Crystals of four elements: maximum atomic spin moment and effective hole mass

We calculated the maximum atomic spin moment and effective hole mass of 6 crystals of four elements. The method was PBE+U. The calculations ran in VASP. The crystal structures were relaxed beforehand with PBEsol. Note the difference between the columns. The mean atomic mass follows from the formula, not from the calculations.

| crystal | mean atomic mass (u) | max. spin moment of an atom (μB) | hole mass (mₑ) |
|---|---|---|---|
| NaLiCr2F8 (Immm) | 23.83 | 2.949 | 4.787 |
| MgCr4CdSe8 (F-43m) | 69.75 | 3.231 | 0.504 |
| FeCu2SiTe4 (Fmm2) | 90.18 | 3.532 | 0.257 |
| NaTlNiF4 (I4mm) | 51.72 | 1.879 | 1.143 |
| MnCdTeSe (R3m) | 93.48 | 4.583 | 0.188 |
| NiPbBi2O6 (R3) | 77.98 | 1.751 | 2.289 |

Crystals with a larger effective hole mass mostly have a smaller maximum atomic spin moment. An exception is NaLiCr2F8. Its effective hole mass of 4.787 mₑ is larger than the 1.143 mₑ of NaTlNiF4. Its maximum atomic spin moment of 2.949 μB is larger than the 1.879 μB of NaTlNiF4. NaLiCr2F8 has the largest effective hole mass, with 4.787 mₑ. MnCdTeSe has the smallest, with 0.188 mₑ.

These calculations do not settle whether each crystal can be made. Several may exist only on paper.